Films with (110) faces: calculated band gap, ionisation energy and electron affinity

Below are 12 films with (110) faces. Their band gap, ionisation energy and electron affinity come from PBEsol calculations carried out in Quantum ESPRESSO 7.5.

```json
[
  {"crystal": "YSc4N5(110)", "crystal structure": "I4/m", "film": "5.1 Å", "band gap (eV)": 1.099, "ionisation energy (eV)": 3.938, "electron affinity (eV)": 2.840},
  {"crystal": "Si2N2O(110)", "crystal structure": "Cmc2_1", "film": "4.7 Å", "band gap (eV)": 3.385, "ionisation energy (eV)": 6.832, "electron affinity (eV)": 3.447},
  {"crystal": "SnPb4Se5(110)", "crystal structure": "I4/mmm", "film": "12.1 Å", "band gap (eV)": 0.589, "ionisation energy (eV)": 4.257, "electron affinity (eV)": 3.668},
  {"crystal": "GeSn(110)", "crystal structure": "zinc blende", "film": "10.8 Å, H-capped", "band gap (eV)": 0.459, "ionisation energy (eV)": 4.391, "electron affinity (eV)": 3.933},
  {"crystal": "Si3SO5(110)", "crystal structure": "–", "film": "11 Å, S at the surface", "band gap (eV)": 2.993, "ionisation energy (eV)": 7.070, "electron affinity (eV)": 4.077},
  {"crystal": "SnS(110)", "crystal structure": "Pnma", "film": "7.5 Å", "band gap (eV)": 1.027, "ionisation energy (eV)": 5.172, "electron affinity (eV)": 4.145},
  {"crystal": "ZrGeTe4(110)", "crystal structure": "Cmc2_1", "film": "7.7 Å", "band gap (eV)": 0.570, "ionisation energy (eV)": 4.789, "electron affinity (eV)": 4.220},
  {"crystal": "TiO2(110)", "crystal structure": "I4_1/amd", "film": "8.0 Å", "band gap (eV)": 2.585, "ionisation energy (eV)": 6.964, "electron affinity (eV)": 4.380},
  {"crystal": "TaBO4(110)", "crystal structure": "I4_1/amd", "film": "8.8 Å", "band gap (eV)": 3.393, "ionisation energy (eV)": 8.022, "electron affinity (eV)": 4.629},
  {"crystal": "MgV2O6(110)", "crystal structure": "C2/m", "film": "6.5 Å", "band gap (eV)": 2.569, "ionisation energy (eV)": 7.499, "electron affinity (eV)": 4.930},
  {"crystal": "TaCrO4(110)", "crystal structure": "I4_1md", "film": "4.7 Å", "band gap (eV)": 0.731, "ionisation energy (eV)": 5.759, "electron affinity (eV)": 5.028},
  {"crystal": "Al5B2N7(110)", "crystal structure": "–", "film": "11 Å, B at the surface", "band gap (eV)": 1.211, "ionisation energy (eV)": 6.486, "electron affinity (eV)": 5.275}
]
```

The band gap ranges from 0.459 eV for GeSn(110) to 3.393 eV for TaBO4(110). Crystals with a larger band gap mostly have a higher ionisation energy as well. The tendency does not hold for YSc4N5(110) and ZrGeTe4(110). Although YSc4N5(110) has the larger band gap, 1.099 eV compared with 0.570 eV, its ionisation energy of 3.938 eV is lower than the 4.789 eV of ZrGeTe4(110). A mean band gap of 2.609 eV holds for the 6 crystals that contain oxygen, against 0.826 eV for the rest.